For 7 crystals of three elements I have computed the mean nearest-neighbour distance, elastic constant C44 and effective hole mass with PBEsol, using Quantum ESPRESSO 7.5. The results are collected in the table below.

| crystal | structure | mean nearest-neighbour distance (Å) | C44 (GPa) | hole mass (mₑ) |
|---|---|---|---|---|
| Al4Sb3As | I-42m | 2.5511 | 40.1 | 0.183 |
| GaInN2 | I-42d | 2.0051 | 111.5 | 0.163 |
| Al2CO | I-42d | 1.9277 | 121.4 | 1.260 |
| LaTeF | P4/nmm | 2.8091 | 45.4 | 0.376 |
| CaIF | P4/nmm | 2.6453 | 8.0 | 0.809 |
| NaCoO2 | R-3m | 2.0244 | 77.3 | 4.250 |
| YAgS2 | P3m1 | 2.5299 | 9.4 | 0.558 |

I find that mean nearest-neighbour distance and elastic constant C44 tend to move in opposite directions: where the mean nearest-neighbour distance is larger, the elastic constant C44 is usually lower. I note an exception in LaTeF and YAgS2. Although LaTeF has a larger mean nearest-neighbour distance (2.8091 Å) than YAgS2 (2.5299 Å), its elastic constant C44 of 45.4 GPa is higher than the 9.4 GPa found for YAgS2. Of the crystals in the table, Al2CO has the highest elastic constant C44, 121.4 GPa, and CaIF the lowest, 8.0 GPa.